### Films that contain sulfur, with electron affinity and minimum direct gap

The table lists electron affinity and minimum direct gap for 8 films that contain sulfur. All values were calculated with LDA in CP2K 2026.2. Relaxation of the structures was done earlier, with HSE06, a different method.

| crystal | crystal structure | film | electron affinity (eV) | minimum direct gap (eV) |
|---|---|---|---|---|
| Ag2SnSeS2(100) | Cmc2_1 | 18.3 Å | 4.9 | 0.514 |
| Cd3Hg2SeS4(100) | I-4m2 | 6.3 Å | 4.6 | 0.977 |
| AlAgHg2S4(100) | I-42m | 11.5 Å | 5.2 | 1.150 |
| Bi2SO2(100) | Pnnm | 7.6 Å | 3.8 | 1.586 |
| Zn2Cd3Te3S2(11-20) | R3m | 6.4 Å | 4.0 | 1.595 |
| YS2(010) | C2/m | 4.3 Å | 3.7 | 1.929 |
| Mg2CdSeS2(010) | Cmc2_1 | 7.1 Å | 4.0 | 2.349 |
| Zn3HgS4(11-20) | P3m1 | 3.9 Å | 3.7 | 2.395 |

Where the minimum direct gap is larger, the electron affinity is usually smaller. Compare Mg2CdSeS2(010) (minimum direct gap 2.349 eV, electron affinity 4.0 eV) with Bi2SO2(100) (minimum direct gap 1.586 eV, electron affinity 3.8 eV). Mg2CdSeS2(010) has the larger minimum direct gap, yet the larger electron affinity.